### Calculated effective electron mass and minimum optical phonon frequency of crystals of two elements

For 12 crystals of two elements we collect here the effective electron mass and minimum optical phonon frequency, obtained from calculations with PBE in VASP.

| crystal | structure | electron mass (mₑ) | min. optical phonon at Γ (cm⁻¹) |
|---|---|---|---|
| SnO2 | Pa-3 | 0.108 | 97 |
| MgTe | wurtzite | 0.172 | 39 |
| SiGe | Cm | 0.281 | 89 |
| BAs | wurtzite | 0.319 | 133 |
| Rb2S | antifluorite | 0.343 | 79 |
| InF3 | ReO3 type | 0.402 | 103 |
| SiC7 | P-43m | 0.422 | 526 |
| TiO2 | fluorite | 0.747 | −85 |
| PtS | P4_2/mmc | 1.020 | 104 |
| CO2 | P6_222 | 1.246 | −238 |
| ZrO2 | P2_1/c | 1.652 | 101 |
| Rh2O3 | R-3c | 2.595 | 189 |

In this table, the minimum optical phonon frequency and the effective electron mass show no clear relation to each other. It is instructive to look at InF3 and ZrO2. Their minimum optical phonon frequency hardly differs (103 cm⁻¹, 101 cm⁻¹), but the effective electron mass of InF3 is 0.402 mₑ and that of ZrO2 is 1.652 mₑ. One point about the table is easily missed by newcomers: a negative frequency denotes an imaginary one, and an imaginary frequency means the structure cannot be stable in this form.